Defect formation energy, outward shift of the neighbours and maximum shift of a host atom of point defects in crystals that contain lithium

Calculated values (LDA, SIESTA) of the defect formation energy, outward shift of the neighbours and maximum shift of a host atom are listed for 11 point defects in crystals that contain lithium.

```
crystal  crystal structure                                                                              defect  defect formation energy (eV)  mean outward shift of neighbours (Å)  max. shift of a host atom (Å)
LiInO               P4/mmm                                                        In vacancy, cell of 23 atoms                          1.37                                  0.26                           0.49
LiAlH4              I4_1/a                                                        Li vacancy, cell of 59 atoms                          3.55                                  0.02                           0.17
LiBr                I4/mmm                 Li vacancy, +2% biaxial strain in the (001) plane, cell of 31 atoms                          0.47                                  0.08                           0.11
LiSrH3    cubic perovskite                                                         H vacancy, cell of 39 atoms                          1.73                                  0.01                           0.04
Li4IN                 R-3m                                          Li vacancy (6-fold site), cell of 23 atoms                          1.54                                 -0.23                           0.60
Li                    R-3m                 Li vacancy, +2% biaxial strain in the (111) plane, cell of 35 atoms                          0.69                                 -0.03                           0.11
Li3Sb                Fm-3m                                                        Sb vacancy, cell of 31 atoms                          3.84                                 -0.08                           0.15
LiH              rock salt                                                        Li vacancy, cell of 53 atoms                          3.23                                  0.12                           0.12
Li3N                P6/mmm  Li vacancy (2-fold site), +1% biaxial strain in the (0001) plane, cell of 31 atoms                          3.26                                  0.05                           0.05
LiZnPS4                I-4                                                  Zn-on-P antisite, cell of 35 atoms                          3.46                                  0.21                           0.24
Li3ClO               Pm-3m                                                         O vacancy, cell of 39 atoms                          7.72                                  0.05                           0.05
```

In this table, maximum shift of a host atom and outward shift of the neighbours show no clear relation. The outward shift of the neighbours is largest for the In vacancy in LiInO (0.26 Å) and smallest for the Li vacancy in Li4IN (-0.23 Å).

Each defect is neutral, and any atom added or removed is exchanged with its pure element.